Table of minimum direct gap, mean nearest-neighbour distance and surface energy for films with (001) faces

Below are 15 films with (001) faces. For each, the table gives minimum direct gap, mean nearest-neighbour distance and surface energy as calculated with PBE in the unnamed code.

\begin{tabular}{lrrrrr}
\hline
crystal & crystal structure & film & minimum direct gap (eV) & mean nearest-neighbour distance (Å) & surface energy (J/m²) \\
\hline
MgSiO3(001) & C2/m & 5.6 Å & 2.78 & 1.70 & 1.2 \\
GeO2(001) & C2/m & 12.8 Å & 1.73 & 1.82 & 0.3 \\
HfGeO4(001) & I4\_1/a & 10.6 Å & 3.75 & 1.85 & 0.9 \\
TiO2(001) & Pnma & 13.6 Å & 2.67 & 1.85 & 0.7 \\
HfTiO4(001) & P2/c & 7.7 Å & 2.38 & 1.94 & 1.0 \\
HfO2(001) & rutile & 4.9 Å & 2.50 & 2.01 & 2.2 \\
Mg2ZnO3(001) & Immm & 4.5 Å & 0.41 & 2.10 & 2.2 \\
SrMgO2(001) & Pnma & 17.1 Å & 2.88 & 2.12 & 1.0 \\
MgO(001) & rock salt & 17.0 Å & 3.63 & 2.12 & 0.9 \\
HfSe2(001) & P2\_1/c & 9.9 Å & 1.05 & 2.58 & 0.6 \\
BaF2(001) & Pnma & 16.0 Å & 5.88 & 2.61 & 0.4 \\
LiBr(001) & rock salt & 16.5 Å & 4.88 & 2.68 & 0.1 \\
PdTe2(001) & Pa-3 & 6.7 Å & 0.44 & 2.72 & 0.2 \\
RbF(001) & rock salt & 14.4 Å & 4.88 & 2.83 & 0.1 \\
MgTe(001) & rock salt & 11.9 Å & 1.04 & 2.88 & 0.2 \\
\hline
\end{tabular}

The minimum direct gap of BaF2(001) is 5.88 eV, the largest here. The minimum direct gap of Mg2ZnO3(001) is 0.41 eV, the smallest here. Surface energy says little about minimum direct gap in this set. No clear pattern shows.